Crystals that contain cobalt: computed maximum atomic spin moments

For 16 crystals that contain cobalt, the maximum atomic spin moments were calculated with r2SCAN using VASP 6.6.1. The values are given below. All structures were relaxed with PBE+U before these calculations were carried out. Unlike the other columns, the mean atomic mass is taken from the formula rather than from the calculations.

```
crystal       structure  mean atomic mass (u)  max. spin moment of an atom (μB)
Rb4MnCo3F12        Cmmm                 40.08                              4.61
Li5Mn5Co2O12         C2                 25.80                              4.32
Fe2CoBiO6        P2_1/c                 47.56                              3.93
CdFeCoF6           C2/c                 37.91                              3.72
LiCoMo2O8          C2/c                 32.15                              3.01
Co2AgF6        P4_2/mnm                 37.75                              2.94
Sr2Co2O5             Cc                 41.46                              2.85
Ca3CrCoO6          R-3c                 29.74                              2.85
Cs2Rb2Co2O5        C2/c                 57.69                              2.81
CrCo5O8            R-3m                 33.90                              2.81
RbHfCoF7           Cmcm                 45.59                              2.77
K2TiCo3F12         R-3m                 29.49                              2.77
ScCoAg2F7          Imma                 41.15                              2.76
Na3CoB3O7           P-1                 19.45                              2.67
V2CoO6              P-1                 28.53                              2.66
Li4In3CoO8         C2/m                 34.95                              0.00
```

The largest maximum atomic spin moment in the table is found for Rb4MnCo3F12 (4.61 μB), and the smallest maximum atomic spin moment for Li4In3CoO8 (0.00 μB). When mean atomic mass is compared with maximum atomic spin moment, no clear pattern is found for these crystals.